**Defect formation energy, maximum shift of a host atom and outward shift of the neighbours for a set of point defects in crystals that contain silicon**

Listed here are 11 point defects in crystals that contain silicon together with their defect formation energy, maximum shift of a host atom and outward shift of the neighbours, each calculated with PET-OMAD-S in UPET.

```
crystal   crystal structure                                              defect  defect formation energy (eV)  max. shift of a host atom (Å)  mean outward shift of neighbours (Å)
Si4GeC5                P3m1   Ge-on-Si antisite (site 4 of 4), cell of 40 atoms                           1.3                           0.07                                 0.056
CoSi2              fluorite                 Si-on-Co antisite, cell of 24 atoms                           0.6                           0.13                                 0.132
SiGe4                  C2/m   Si-on-Ge antisite (site 4 of 4), cell of 30 atoms                           0.0                           0.04                                -0.040
Si4GeC3                  Cm                 Si-on-Ge antisite, cell of 32 atoms                          -0.3                           0.03                                -0.023
Pd6Si2Ge                 P3          Pd vacancy (4-fold site), cell of 26 atoms                           1.5                           0.25                                -0.096
Li2Si                  R-3m  Si-on-Li antisite (11-fold site), cell of 24 atoms                           0.7                           0.23                                -0.028
BaPtSi                P2_13                 Si-on-Pt antisite, cell of 24 atoms                           1.7                           0.07                                 0.041
Mo3Si                 Pm-3n                 Mo-on-Si antisite, cell of 32 atoms                           2.6                           0.03                                 0.032
NaAlSi               P4/nmm                 Si-on-Al antisite, cell of 24 atoms                           0.6                           0.07                                -0.064
Si3Ge4Sn              P-43m                 Sn-on-Ge antisite, cell of 32 atoms                           0.3                           0.14                                 0.135
PdPtSiGe             Pmn2_1                 Pt-on-Ge antisite, cell of 32 atoms                           0.7                           0.30                                 0.037
```

Comparing the maximum shift of a host atom with the defect formation energy across the table reveals no clear pattern. The Mo-on-Si antisite in Mo3Si shows the highest defect formation energy, 2.6 eV, whereas the Si-on-Ge antisite in Si4GeC3 shows the lowest, -0.3 eV. The defect energies are for neutral defects, with atoms exchanged against the pure elements.